The table below lists the minimum optical phonon frequency, lattice parameter c and lattice parameter b of 10 crystals of space group C222 that contain oxygen. All values were calculated with MACE-MPA-0 in MACE.

| crystal | min. optical phonon at Γ (cm⁻¹) | c (Å) | b (Å) |
|---|---|---|---|
| ZrHf2NbO8 | 83.2 | 5.772 | 10.21 |
| Zr2HfTaO8 | 65.4 | 5.766 | 10.18 |
| HfTiNb2O8 | 59.9 | 5.686 | 9.74 |
| HfTiTa2O8 | 18.6 | 5.654 | 9.83 |
| Hf2CO6 | −74.2 | 6.009 | 9.00 |
| TiGe2O6 | −74.9 | 6.057 | 9.85 |
| Si2CO6 | −158.4 | 5.275 | 8.22 |
| Hf2TiVO8 | −163.6 | 5.540 | 10.12 |
| HfTiV2O8 | −312.2 | 5.426 | 9.99 |
| GeC2O6 | −340.7 | 5.091 | 8.39 |

On the whole, the lattice parameter c tends to be larger where the minimum optical phonon frequency is higher. Zr2HfTaO8 departs from this tendency: its minimum optical phonon frequency is higher than that of TiGe2O6 (65.4 cm⁻¹ against −74.9 cm⁻¹), yet its lattice parameter c is smaller (5.766 Å against 6.057 Å). A further exception is HfTiNb2O8. Its minimum optical phonon frequency is higher than that of Hf2CO6 (59.9 cm⁻¹ compared with −74.2 cm⁻¹), yet its lattice parameter c (5.686 Å) is smaller than that of Hf2CO6 (6.009 Å). Among these crystals, the minimum optical phonon frequency is highest for ZrHf2NbO8 (83.2 cm⁻¹) and lowest for GeC2O6 (−340.7 cm⁻¹). The table uses negative numbers to mark imaginary phonon frequencies. When such a frequency appears, the structure cannot be stable in this form.